**Table of volume per atom, formation energy and density for crystals that contain indium**

This table gives the volume per atom, formation energy and density of 9 crystals that contain indium. The values are results of calculations with PET-OMAD-S in UPET 0.3.1. The mean atomic mass depends only on the formula. It is therefore not an outcome of the calculations.

| crystal | structure | volume per atom (Å³) | mean atomic mass (u) | formation energy (eV/atom) | density (g/cm³) |
|---|---|---|---|---|---|
| Al6In | C2/m | 17.59 | 40 | 0.0762 | 3.7 |
| Ga3In2N5 | R3m | 13.00 | 51 | -0.2986 | 6.5 |
| GaInP2 | R-3m | 18.35 | 62 | -0.0359 | 5.6 |
| InAgS2 | Ama2 | 24.00 | 72 | -0.3864 | 5.0 |
| GaInAs2 | C2/m | 20.58 | 84 | -0.0499 | 6.7 |
| InAs | Pa-3 | 25.64 | 95 | -0.1121 | 6.1 |
| AlGa2In2Sb5 | C222 | 30.99 | 100 | -0.0914 | 5.4 |
| In2BSb3 | I-4m2 | 28.21 | 101 | 0.2647 | 5.9 |
| InAuPd | half-Heusler | 20.26 | 139 | -0.1140 | 11.4 |

The volume per atom and the mean atomic mass tend to rise together. Where the volume per atom is larger, the mean atomic mass is mostly higher too. InAs is an exception. Its volume per atom is larger than that of InAuPd (25.64 Å³ against 20.26 Å³). Yet its mean atomic mass, 95 u, is lower than that of InAuPd, 139 u. Take GaInAs2, with a volume per atom of 20.58 Å³, and InAuPd, with 20.26 Å³. The two are close. The mean atomic mass, at 84 u and 139 u, is not. The volume per atom spans a range from 13.00 Å³ for Ga3In2N5 to 30.99 Å³ for AlGa2In2Sb5.